## Calculated effective electron mass and minimum direct gap for crystals of four elements

For 10 crystals of four elements, we calculated the effective electron mass and minimum direct gap with r2SCAN, using the unnamed plane-wave code. The results are given below. The crystal structures had been relaxed with r2SCAN+D3(BJ) before these calculations. The mean atomic mass is not a calculated result but follows directly from the chemical formula.

\begin{tabular}{lrrrr}
\hline
crystal & structure & electron mass (mₑ) & minimum direct gap (eV) & mean atomic mass (u) \\
\hline
BiSbTe2S & R3m & 0.525 & 0.355 & 123.6 \\
TiSnSe2S2 & P3m1 & 0.695 & 0.497 & 64.8 \\
GeSn2Se5S & Cm & 0.363 & 0.788 & 81.9 \\
In8TeSe6S & Cm & 0.124 & 0.834 & 97.0 \\
GeSnSe2S2 & P3m1 & 0.367 & 0.952 & 68.9 \\
ZrSnSe2S2 & P3m1 & 0.458 & 1.574 & 72.0 \\
HfSnSe2S2 & P3m1 & 0.428 & 1.643 & 86.5 \\
Al2GaB3N6 & P-6m2 & 0.857 & 2.049 & 20.0 \\
NaHf2HO5 & Cm & 0.644 & 3.495 & 51.2 \\
NaZr2HO5 & Cm & 1.265 & 3.753 & 31.8 \\
\hline
\end{tabular}

The effective electron mass spans from 0.124 mₑ for In8TeSe6S to 1.265 mₑ for NaZr2HO5. The effective electron mass mostly decreases as the mean atomic mass increases. The trend does not hold for BiSbTe2S and GeSn2Se5S. Although the mean atomic mass of BiSbTe2S is higher (123.6 u compared with 81.9 u), its effective electron mass is larger, at 0.525 mₑ against 0.363 mₑ.